# Refractive index at 193 nm, extinction coefficient at 193 nm and reflectance at 589 nm for a set of crystals that contain oxygen

For 7 crystals that contain oxygen, the refractive index at 193 nm, extinction coefficient at 193 nm and reflectance at 589 nm were calculated with r2SCAN (shifted to the HSEsol gap). The calculations were run in VASP, and the results are collected in the table below.

```json
[
  {"crystal": "In2O3", "structure": "R-3c", "refractive index at 193 nm": 2.2, "extinction coefficient at 193 nm": 0.5, "reflectance at 589 nm (%)": 12},
  {"crystal": "ZrGeO3", "structure": "cubic perovskite", "refractive index at 193 nm": 1.7, "extinction coefficient at 193 nm": 2.0, "reflectance at 589 nm (%)": 23},
  {"crystal": "GeSiO3", "structure": "cubic perovskite", "refractive index at 193 nm": 2.3, "extinction coefficient at 193 nm": 2.1, "reflectance at 589 nm (%)": 19},
  {"crystal": "Mn3TeO6", "structure": "R-3", "refractive index at 193 nm": 2.2, "extinction coefficient at 193 nm": 0.3, "reflectance at 589 nm (%)": 11},
  {"crystal": "HfGeO3", "structure": "cubic perovskite", "refractive index at 193 nm": 1.7, "extinction coefficient at 193 nm": 1.8, "reflectance at 589 nm (%)": 22},
  {"crystal": "Mn3WO6", "structure": "R-3", "refractive index at 193 nm": 2.3, "extinction coefficient at 193 nm": 1.0, "reflectance at 589 nm (%)": 20},
  {"crystal": "TiGeO3", "structure": "cubic perovskite", "refractive index at 193 nm": 2.3, "extinction coefficient at 193 nm": 2.5, "reflectance at 589 nm (%)": 25}
]
```

The extinction coefficient at 193 nm ranges from 0.3 for Mn3TeO6 to 2.5 for TiGeO3. Crystals with a higher extinction coefficient at 193 nm tend to have a higher reflectance at 589 nm as well. The tendency does not hold for GeSiO3 and HfGeO3: GeSiO3 has the higher extinction coefficient at 193 nm, 2.1 against 1.8, but a lower reflectance at 589 nm, 19 % against 22 %. The mean extinction coefficient at 193 nm is 2.1 for the 4 crystals that contain germanium. It is 0.6 for all other crystals in the table.